Calculated density, effective hole mass and mean nearest-neighbour distance for crystals of space group R3m

Here we compare 10 crystals of space group R3m. We calculate their density, effective hole mass and mean nearest-neighbour distance with PBEsol, using GPAW.

| crystal | density (g/cm³) | hole mass (mₑ) | mean nearest-neighbour distance (Å) |
|---|---|---|---|
| K4MgAsP | 1.9 | 2.105 | 2.9239 |
| Rb2SI3Br3 | 4.4 | 0.822 | 2.8541 |
| CsLuBr2Cl2 | 4.6 | 1.538 | 2.8384 |
| InAlSb2 | 5.1 | 0.081 | 2.6982 |
| Al3InSb3As | 4.6 | 0.158 | 2.5861 |
| Ti4PdPt3SiSn3 | 9.4 | 0.771 | 2.5849 |
| Ti4PdPt3Si3Sn | 8.7 | 0.773 | 2.5312 |
| ZrHfSn2O6 | 7.0 | 0.895 | 2.0606 |
| AlBiO3 | 8.4 | 1.382 | 1.9465 |
| SiGe4SnN8 | 6.4 | 0.728 | 1.9053 |

Where the mean nearest-neighbour distance is larger, the density tends to be lower. The tendency fails for Ti4PdPt3SiSn3 against SiGe4SnN8: the mean nearest-neighbour distance of Ti4PdPt3SiSn3 is larger (2.5849 Å versus 1.9053 Å), and still its density is higher (9.4 g/cm³ versus 6.4 g/cm³). If we take the 4 crystals that contain tin, their density averages 7.9 g/cm³. The rest average 4.8 g/cm³.